We calculated the maximum zone-centre phonon frequency without LO shift and minimum optical phonon frequency of 8 crystals that contain hafnium with PBE+U, using the unnamed plane-wave code. The results are shown in the table below.

```
crystal	structure	max. phonon at Γ, no LO shift (cm⁻¹)	min. optical phonon at Γ (cm⁻¹)
La2HfPbO6	R-3	628	72
ZrHfO4	P-4m2	634	50
HfTiO4	P-4m2	669	-128
HfGeO4	P-4m2	699	34
HfTi2Pb3O9	P4/mmm	714	-161
SrCaHf2O6	Cmmm	756	-100
HfGeO4	Cmmm	770	135
Zr2HfSiO8	Cmm2	786	-34
```

If we compare the minimum optical phonon frequency with the maximum zone-centre phonon frequency without LO shift, no clear pattern appears. Knowing one of them here does not tell us much about the other. Of all the crystals in the table, HfGeO4 (Cmmm) has the highest minimum optical phonon frequency, at 135 cm⁻¹, and HfTi2Pb3O9 has the lowest minimum optical phonon frequency, at -161 cm⁻¹. In this table, a negative phonon frequency is how an imaginary frequency is written. An imaginary frequency tells us that the structure is not stable in this form.